# Results for zirconium interstitials: maximum shift of a host atom and defect formation energy

The following table gives calculated values of the maximum shift of a host atom and defect formation energy for 8 zirconium interstitials. All calculations were carried out with PBE in VASP.

| crystal | crystal structure | defect | max. shift of a host atom (Å) | defect formation energy (eV) |
|---|---|---|---|---|
| ZrHfO4 | P-4m2 | Zr interstitial, cell of 25 atoms | 0.2 | 3.74 |
| ZrHf3O8 | Pmm2 | Zr interstitial, cell of 25 atoms | 0.2 | 3.75 |
| Zr2HfTiO8 | I-4 | Zr interstitial, cell of 25 atoms | 0.3 | 2.28 |
| ZrSnTe | P4/nmm | Zr interstitial, cell of 25 atoms | 0.4 | 3.94 |
| Zr | hcp | Zr interstitial, cell of 37 atoms | 0.4 | 3.31 |
| ZrC | zinc blende | Zr interstitial, cell of 33 atoms | 0.4 | 4.04 |
| ZrTi3O8 | Pm | Zr interstitial, cell of 25 atoms | 0.5 | 0.93 |
| ZrTiSi2 | Pmn2_1 | Zr interstitial, cell of 33 atoms | 3.1 | 4.62 |

The values of the defect formation energy were scattered without a clear pattern when set against the maximum shift of a host atom. Of all the crystals listed, the Zr interstitial in ZrTiSi2 had the highest defect formation energy and the Zr interstitial in ZrTi3O8 the lowest. For the 4 crystals that contain oxygen, the mean defect formation energy was 2.67 eV. For the rest of the table it was 3.98 eV. Each defect was neutral, and its energy was taken relative to the pure elements with which atoms were exchanged.